Calculations with PBEsol in Quantum ESPRESSO provide the mean nearest-neighbour distance and density of 9 crystals of space group I4/mmm, which are set out in the table below. Unlike the other columns, the mean atomic mass is not calculated but simply follows from the formula of each crystal.

| crystal | mean nearest-neighbour distance (Å) | mean atomic mass (u) | density (g/cm³) |
|---|---|---|---|
| TaW5Mo2 | 2.7381 | 161.51 | 16.971 |
| La2Bi | 3.3219 | 162.27 | 8.250 |
| Ba2PbO4 | 2.2658 | 77.98 | 7.378 |
| La2As | 3.1305 | 117.58 | 7.050 |
| La2Sb | 3.2783 | 133.19 | 7.030 |
| Sn4PbTe5 | 3.1345 | 132.00 | 6.970 |
| Ba2SrTi4PbO12 | 2.1246 | 47.65 | 6.454 |
| Sr3Ru2O7 | 2.1058 | 48.08 | 6.210 |
| BaAl2Si2 | 2.7190 | 49.49 | 3.850 |

Of all the crystals listed, TaW5Mo2 shows the highest density (16.971 g/cm³), while the lowest density belongs to BaAl2Si2 (3.850 g/cm³). In most cases, a crystal whose density is higher than that of another also has the higher mean atomic mass of the two, though some pairs depart from this pattern.

The comparison between Ba2PbO4 and La2Sb does not fit this picture. The density of Ba2PbO4 is 7.378 g/cm³, higher than the 7.030 g/cm³ of La2Sb, but the mean atomic mass of Ba2PbO4 is lower, at 77.98 u compared with 133.19 u. The volume per atom of La2Sb, 31.5 Å³, exceeds that of Ba2PbO4, 17.5 Å³, by enough to make La2Sb the less dense crystal, even though its atoms are heavier on average. Along La2As 7.050 g/cm³, La2Sb 7.030 g/cm³, La2Bi 8.250 g/cm³, where the changing element moves down its group, the density goes up at some steps and down at others.